Minimum direct gaps for a set of crystals that contain titanium

For 11 crystals that contain titanium we calculated the minimum direct gaps with PBE, using CP2K, and collected the results in the table below. The mean atomic mass in the table is not a result of the calculations. It follows directly from the formula.

| crystal | mean atomic mass (u) | minimum direct gap (eV) |
|---|---|---|
| Ti2SnPbO6 (R32) | 51.8 | 1.1 |
| TiMnO3 (R3c) | 30.2 | 1.2 |
| Sc2TiSiO7 (Cm) | 25.3 | 4.0 |
| HfTiO4 (I4_1/amd) | 48.4 | 3.4 |
| CaSc2TiO6 (R3) | 27.4 | 3.4 |
| Ca2TiPbO6 (Fm-3m) | 43.1 | 2.1 |
| TiSnO4 (P2_1) | 38.4 | 2.9 |
| TiSiO4 (C222_1) | 23.3 | 3.8 |
| BaTi2O5 (C2) | 39.1 | 2.7 |
| BaCaTi2O6 (I4mm) | 36.9 | 2.1 |
| ZrTiPd2Sn2 (P-4m2) | 98.2 | 0.5 |

As a rule, the minimum direct gap is smaller where the mean atomic mass is higher. This is a tendency, not a strict law. HfTiO4 and TiMnO3 are an example where the tendency fails: the mean atomic mass of HfTiO4 is higher (48.4 u against 30.2 u), and still its minimum direct gap, 3.4 eV, is larger than the 1.2 eV found for TiMnO3. If you separate the 3 crystals that contain tin from the others, their mean minimum direct gap is 1.5 eV, against 2.8 eV for the remainder. The largest minimum direct gap here is that of Sc2TiSiO7, 4.0 eV, and the smallest is that of ZrTiPd2Sn2, 0.5 eV.